# Computed work function, surface energy and mean nearest-neighbour distance of films that contain palladium

The table lists 11 films that contain palladium. For each, it gives the work function, surface energy and mean nearest-neighbour distance. The values were calculated with PBE in VASP 6.6.1.

```
crystal         crystal structure    film  work function (eV)  surface energy (J/m²)  mean nearest-neighbour distance (Å)
YPdGe(110)           half-Heusler   4.5 Å                3.15                   1.03                                2.606
Ca2MgPdPt(100)               Imm2   6.5 Å                3.52                   0.94                                2.757
PdBi2(110)                   C2/m   8.2 Å                4.13                   0.64                                2.788
AlNiPdBi(100)              Pmn2_1   4.2 Å                4.29                   0.97                                2.465
AlPd(001)                   P2_13   7.4 Å                4.43                   1.36                                2.561
GaPd2(010)                   Pnma   8.2 Å                4.57                   1.34                                2.550
Pd5PtSi3(010)                Amm2  11.2 Å                4.68                   1.38                                2.427
Ni2Pd(101)                 I4/mmm   7.7 Å                4.69                   1.84                                2.454
Pd3Sn(111)             Cu3Au type  11.7 Å                4.69                   1.12                                2.826
CoPdSi2(100)                 P2_1   4.6 Å                4.71                   0.93                                2.351
CoPdO2(100)                  R-3m   9.6 Å                4.99                   1.02                                1.914
```

No clear pattern connected surface energy with work function among these crystals. Compare Ca2MgPdPt(100) with CoPdSi2(100). Their surface energy values were close, 0.94 J/m² and 0.93 J/m². Their work function values, 3.52 eV and 4.71 eV, were clearly apart.